Table of formation energy, effective electron mass and density for crystals of three elements

Using the unnamed code with PBE, we calculated the formation energy, effective electron mass and density of 10 crystals of three elements. Here are the numbers. The mean atomic mass needs no calculation of this kind, since the formula fixes it.

```
crystal   structure  formation energy (eV/atom)  mean atomic mass (u)  electron mass (mₑ)  density (g/cm³)
LuAlO3          R3c                     -3.2075                 49.99                0.37            7.983
YIn2N3         Cmcm                     -0.3831                 60.09                0.22            6.274
LuGaO3          R3c                     -2.6040                 58.54                0.35            8.327
Ge2SnN4         R3m                      0.2125                 45.71                0.12            6.646
ScGa5N6        P3m1                     -0.6092                 39.80                0.19            5.403
Zr2GeO6        Immm                     -2.4853                 39.01                0.54            6.088
Zr3HfO8          P1                     -3.4310                 48.35                1.64            6.706
SrGeO3          R32                     -1.9405                 41.65                0.35            5.249
GaAlP2           Cm                     -0.5262                 39.66                0.22            3.154
NbCu3Se4      P-43m                     -0.5268                 74.93                1.10            5.314
```

The highest formation energy in the table belongs to Ge2SnN4 (0.2125 eV/atom), and the lowest to Zr3HfO8 (-3.4310 eV/atom). Crystals with a higher formation energy tend to have a smaller effective electron mass, though not in every case. For NbCu3Se4 against LuGaO3 it works the other way: the higher formation energy belongs to NbCu3Se4 (-0.5268 eV/atom against -2.6040 eV/atom), but the effective electron mass of NbCu3Se4 is larger (1.10 mₑ against 0.35 mₑ).